### Calculated work function and density of states near the Fermi level of films that contain nickel

For 12 films that contain nickel, the work function and density of states near the Fermi level were calculated with WC using SIESTA. The results are given in the table. All crystal structures were relaxed beforehand with PBEsol.

<table>
<tr><th>crystal</th><th>crystal structure</th><th>film</th><th>work function (eV)</th><th>DOS within 0.2 eV of the Fermi level (states/eV per atom)</th></tr>
<tr><td>SrCaNi4As4(010)</td><td>C2/m</td><td>6.1 Å</td><td>3.556</td><td>0.6</td></tr>
<tr><td>Fe2CoNi(110)</td><td>P4/mmm</td><td>4.1 Å</td><td>4.718</td><td>0.7</td></tr>
<tr><td>NiPt(110)</td><td>P4/mmm</td><td>5.7 Å</td><td>5.302</td><td>1.7</td></tr>
<tr><td>Al3Ni(010)</td><td>C2/m</td><td>5.6 Å</td><td>4.142</td><td>0.6</td></tr>
<tr><td>NiPd(001)</td><td>C2/m</td><td>8.6 Å</td><td>4.898</td><td>1.5</td></tr>
<tr><td>Hf2NiRu(110)</td><td>P4/mmm</td><td>4.5 Å</td><td>3.582</td><td>0.6</td></tr>
<tr><td>TiAl3NiPt(010)</td><td>Amm2</td><td>7.8 Å</td><td>4.223</td><td>0.6</td></tr>
<tr><td>NiSi(100)</td><td>Pnma</td><td>5.1 Å</td><td>4.808</td><td>0.7</td></tr>
<tr><td>Co2NiSi6(100)</td><td>I4/mmm</td><td>5.6 Å</td><td>4.820</td><td>0.5</td></tr>
<tr><td>TaNiSi(110)</td><td>half-Heusler</td><td>6.0 Å</td><td>4.496</td><td>0.6</td></tr>
<tr><td>Fe2NiPt(110)</td><td>Pmmm</td><td>6.4 Å</td><td>5.014</td><td>0.9</td></tr>
<tr><td>NiPdSi2(010)</td><td>Pmn2_1</td><td>5.4 Å</td><td>4.869</td><td>0.7</td></tr>
</table>

The work function ranges from 3.556 eV for SrCaNi4As4(010) to 5.302 eV for NiPt(110). In general, the density of states near the Fermi level is higher where the work function is larger. One deviation concerns Co2NiSi6(100) and SrCaNi4As4(010): with 4.820 eV against 3.556 eV, Co2NiSi6(100) has the larger work function, yet its density of states near the Fermi level, 0.5 states/eV per atom, is lower than the 0.6 states/eV per atom of SrCaNi4As4(010). With work function values of 4.898 eV and 4.869 eV, NiPd(001) and NiPdSi2(010) are nearly identical in this respect, yet their density of states near the Fermi level values, 1.5 states/eV per atom and 0.7 states/eV per atom, differ clearly.